### A table of work function and density of states near the Fermi level for films that contain gallium

What the table holds is the work function and density of states near the Fermi level of 11 films that contain gallium, and every value comes from a PBEsol calculation run in CP2K.

| crystal | crystal structure | film | work function (eV) | DOS within 0.2 eV of the Fermi level (states/eV per atom) |
|---|---|---|---|---|
| Ta4GaSe8(001) | F-43m | 15.5 Å | 4.71 | 0.369 |
| La2GaCo2Si(100) | – | 8 Å, Ga at the surface | 3.25 | 0.881 |
| Ga3Co(100) | P4_2/mnm | 12.4 Å | 4.60 | 0.536 |
| Hf3Ga2Ru5(110) | – | 11 Å, Ga at the surface | 4.62 | 0.349 |
| Sr5Al12Ga8(100) | – | 11 Å, Ga at the surface | 3.70 | 0.388 |
| Al3Ga5In2Au5(110) | – | 11 Å, In at the surface | 4.49 | 0.318 |
| GaPd2Sb(100) | Pmn2_1 | 7.4 Å | 4.59 | 0.447 |
| CaGaN(100) | P4/nmm | 8.8 Å | 3.19 | 0.187 |
| Sc3Ta3AlGa3In2(110) | – | 7 Å, In at the surface | 4.22 | 0.874 |
| Sc3Ta3AlGa3Ge2(110) | – | 7 Å, Ge at the surface | 4.07 | 0.670 |
| Mg2Al3Ga5Au5(110) | – | 11 Å, Mg at the surface | 4.40 | 0.379 |

If we look down the work function column, Ta4GaSe8(001) has the largest work function, 4.71 eV, while CaGaN(100) has the smallest work function, 3.19 eV. Knowing the work function of one of these crystals wouldn't let us guess its density of states near the Fermi level with any confidence. A pair worth pointing out is La2GaCo2Si(100) and CaGaN(100), whose work function is nearly equal at 3.25 eV and 3.19 eV while their density of states near the Fermi level clearly isn't, at 0.881 states/eV per atom and 0.187 states/eV per atom.